Calculated values of band gap, electron affinity and ionisation energy are given below for 8 films with (110) faces. All calculations used SCAN and were run in VASP. All structures were first relaxed at the r2SCAN level.

| crystal | crystal structure | film | band gap (eV) | electron affinity (eV) | ionisation energy (eV) |
|---|---|---|---|---|---|
| CsCl(110) | CsCl type | 14.1 Å | 5.145 | 0.545 | 5.690 |
| SrCl2(110) | fluorite | 7.3 Å | 5.074 | 1.197 | 6.271 |
| Si2N2O(110) | Cmc2_1 | 18.9 Å | 4.273 | 2.674 | 6.947 |
| TiO2(110) | rutile | 6.5 Å | 2.748 | 5.122 | 7.870 |
| TlI(110) | CsCl type | 14.9 Å | 2.058 | 3.725 | 5.783 |
| AlP(110) | zinc blende | 17.4 Å | 1.516 | 4.458 | 5.974 |
| Cd2Sn3O8(110) | C2/m | 10.9 Å | 1.438 | 5.564 | 7.002 |
| InAgSe2(110) | I-42d | 8.6 Å | 1.381 | 4.496 | 5.877 |

For band gap, the extremes are CsCl(110) at 5.145 eV and InAgSe2(110) at 1.381 eV, the former being the largest and the latter the smallest in the table. A larger electron affinity tends to go with a smaller band gap, although not in every case. Compare TiO2(110) with AlP(110): electron affinity 5.122 eV against 4.458 eV, band gap 2.748 eV against 1.516 eV. Here the larger electron affinity comes with a larger band gap, contrary to the tendency.